Table below has 12 films with (111) faces. Columns: surface energy, work function and mean nearest-neighbour distance. All values calculated with PBE in VASP.

```
crystal        crystal structure    film  surface energy (J/m²)  work function (eV)  mean nearest-neighbour distance (Å)
Pd(111)                      fcc   9.1 Å                   1.35                 5.3                                 2.78
NiAg3(111)            Cu3Au type   9.2 Å                   0.88                 4.6                                 2.75
MnPt3(111)            Cu3Au type   6.8 Å                   1.66                 5.2                                 2.75
Rh(111)                      fcc   8.9 Å                   2.03                 5.1                                 2.68
Ir(111)                      fcc   6.7 Å                   2.28                 5.3                                 2.69
Sn(111)                      fcc   8.4 Å                   0.30                 3.6                                 3.21
Cs2WCl6(111)               Fm-3m  12.2 Å                   0.06                 3.8                                 2.68
Fe3Pd(111)            Cu3Au type   8.6 Å                   1.81                 4.7                                 2.58
Ru(111)                      fcc   8.8 Å                   2.45                 4.9                                 2.61
Co3Cu(111)            Cu3Au type   4.1 Å                   1.78                 5.0                                 2.40
Cs2TaCl6(111)              Fm-3m   6.1 Å                   0.06                 3.2                                 2.69
MgCd3(111)            Cu3Au type   7.7 Å                   0.43                 3.9                                 3.15
```

Work function and surface energy tend to rise together here. There are exceptions. Pd(111) and Ru(111) go against this. Work function: 5.3 eV for Pd(111), 4.9 eV for Ru(111). Surface energy: 1.35 J/m² for Pd(111), 2.45 J/m² for Ru(111). So Pd(111) has the larger work function but the lower surface energy.